Below are 16 crystals of space group P31m with their longitudinal speed of sound, shear modulus and transverse speed of sound, each calculated with PET-OMat-S using UPET.

| crystal | longitudinal speed of sound (km/s) | shear modulus (GPa) | transverse speed of sound (km/s) |
|---|---|---|---|
| AlGa2In3Sb6 | 3.64 | 21 | 2.032 |
| Cd5HgSeS5 | 3.75 | 16 | 1.786 |
| Cd12Te2SeS9 | 3.77 | 16 | 1.811 |
| MgCd5SeS5 | 4.15 | 17 | 1.991 |
| AlGa2In3As6 | 4.27 | 30 | 2.433 |
| In6AsN5 | 4.99 | 45 | 2.640 |
| Si5Ge4Sn3 | 5.05 | 39 | 2.993 |
| AlGa2In3P6 | 5.35 | 38 | 3.032 |
| In5BN6 | 5.77 | 63 | 3.068 |
| AlGa2In3N6 | 6.33 | 77 | 3.577 |
| Ta3Nb2VN6 | 7.02 | 167 | 3.978 |
| ScAl3In2N6 | 7.29 | 74 | 3.973 |
| Sc3Al2InN6 | 7.52 | 61 | 3.903 |
| TaSi5C6 | 8.73 | 132 | 5.185 |
| Al6AsN5 | 8.90 | 91 | 5.118 |
| B6As2PN3 | 9.04 | 116 | 5.264 |

On the whole, a higher transverse speed of sound goes with a higher longitudinal speed of sound, but not in every case. Compare AlGa2In3Sb6 and Cd12Te2SeS9. The transverse speed of sound is higher for AlGa2In3Sb6 (2.032 km/s against 1.811 km/s), but the longitudinal speed of sound of AlGa2In3Sb6 is lower (3.64 km/s against 3.77 km/s), contrary to the trend.